## Computed values: distance to the site's neighbours and change in volume per atom of point defects in crystals that contain gallium

The table covers 17 point defects in crystals that contain gallium. Its columns give the distance to the site's neighbours and change in volume per atom, computed with PBE in the unnamed code.

| crystal | crystal structure | defect | mean distance to neighbours (Å) | change in volume (%) |
|---|---|---|---|---|
| La3Ga2In3Tl | P3 | Cd-doped, cell of 27 atoms | 3.2439 | 1.00 |
| GaBi | P4/nmm | 6.25% Cd | 3.1721 | 0.52 |
| GaIn3As4 | R3m | Te-doped, cell of 32 atoms | 2.8586 | 2.48 |
| Ga5In3Sb8 | Pm | Au-doped, cell of 32 atoms | 2.7215 | -0.15 |
| Ga3InSb4 | R3m | Se-doped, cell of 32 atoms | 2.6968 | -0.05 |
| GaIn2SbAs2 | P3m1 | Ge-doped, cell of 36 atoms | 2.6955 | 0.57 |
| Ga3In2Sb5 | C2 | Si-doped, cell of 30 atoms | 2.6582 | 0.24 |
| AlGa3Sb2P2 | Cm | Se-doped, cell of 32 atoms | 2.6204 | -0.74 |
| GaInAsP | C222 | Ge-doped, −2.4% biaxial strain in the (110) plane, cell of 32 atoms | 2.4815 | 0.69 |
| Ga4As3P | R3m | Ge-doped, −0.5% biaxial strain in the (0001) plane, cell of 32 atoms | 2.4744 | 0.59 |
| GaCuS2 | Cm | 25% Mg, −1% biaxial strain in the (10-10) plane | 2.4415 | 4.15 |
| Ga2InAs2P | P3m1 | 25% Si | 2.4226 | -0.65 |
| ScGa2N3 | P6_3mc | Si-doped, cell of 48 atoms | 2.4047 | 2.76 |
| Ga4B2SbP5 | P3m1 | Zn-doped, cell of 48 atoms | 2.3074 | -0.20 |
| GaInN2 | R-3m | Sc-doped, cell of 28 atoms | 2.2829 | -0.91 |
| AlGaIn2O6 | R3 | Sn-doped, cell of 40 atoms | 2.0964 | 3.62 |
| Al2GaInO6 | R3 | 12.5% Si | 1.8550 | 0.21 |

The change in volume per atom says little about the distance to the site's neighbours here. The two do not follow each other in any clear way. For the 6 crystals that contain antimony, the change in volume per atom averages -0.06 %. For all the others it averages 1.31 %.